### The band gaps of crystals of space group Pmc2_1 from calculation

Collected below are the band gaps of 6 crystals of space group Pmc2_1, obtained from LDA calculations carried out with GPAW 26.7.0. The structures used here are those obtained from a preceding relaxation with r2SCAN. The column for mean atomic mass stands apart from the others, being derived from the formula rather than calculated.

| crystal | mean atomic mass (u) | band gap (eV) |
|---|---|---|
| PdIrSi2 | 89 | 0.0 |
| In2PN | 69 | 0.0 |
| Ga2PN | 46 | 0.2 |
| Al2PN | 25 | 0.5 |
| TiSiO4 | 23 | 3.5 |
| B2PN | 17 | 0.9 |

The table shows a general tendency for the mean atomic mass to decrease with increasing band gap, even if individual crystals depart from it. The tendency is not without exceptions. Thus TiSiO4 has a larger band gap than B2PN (3.5 eV against 0.9 eV), yet its mean atomic mass is higher: 23 u compared with 17 u. Down the group, the band gap declines without interruption: B2PN 0.9 eV, Al2PN 0.5 eV, Ga2PN 0.2 eV, In2PN 0.0 eV.